Using UPET with PET-OMat-S, we computed the density, mean nearest-neighbour distance and formation energy of 10 crystals of the CsCl type. The table gives the values.

| crystal | density (g/cm³) | mean nearest-neighbour distance (Å) | formation energy (eV/atom) |
|---|---|---|---|
| TaSi | 11.070 | 2.7308 | -0.08 |
| CoPd | 10.225 | 2.5933 | 0.19 |
| KCl | 2.191 | 3.3232 | -2.03 |
| TiPt | 12.589 | 2.7508 | -0.80 |
| ZrMo | 8.349 | 2.8917 | 0.08 |
| GaRu | 10.184 | 2.6250 | -0.25 |
| MnAl | 5.373 | 2.5430 | -0.27 |
| ZrAg | 8.072 | 2.9852 | 0.01 |
| TaNb | 12.448 | 2.8736 | 0.00 |
| AlCu | 5.704 | 2.5772 | -0.16 |

The mean nearest-neighbour distance did not follow the formation energy in any clear way here. The largest mean nearest-neighbour distance in the table was found for KCl, at 3.3232 Å. The smallest mean nearest-neighbour distance was that of MnAl, at 2.5430 Å.